Calculated effective electron mass and density of crystals of space group P-4m2

For 11 crystals of space group P-4m2, the table reports effective electron mass and density as obtained from calculations with r2SCAN. These calculations were carried out in GPAW.

```
crystal     electron mass (mₑ)  density (g/cm³)
HfSiO4                    0.37            7.346
AlGaIn2Sb4                0.04            5.303
GaAlSb2                   0.13            4.854
RbMgScN2                  0.41            3.015
GaInP2                    0.10            4.445
InBN2                     0.19            6.396
YGaP2                     0.39            3.565
YGaN2                     0.23            5.263
AlBN2                     0.42            3.380
RbCaScN2                  0.44            2.782
RbScZnN2                  0.30            3.923
```

Where the effective electron mass is larger, the density is usually lower. The trend does not hold for HfSiO4 relative to GaInP2. The effective electron mass is larger for HfSiO4 (0.37 mₑ) than for GaInP2 (0.10 mₑ). The density of HfSiO4 (7.346 g/cm³) is nonetheless higher than that of GaInP2 (4.445 g/cm³).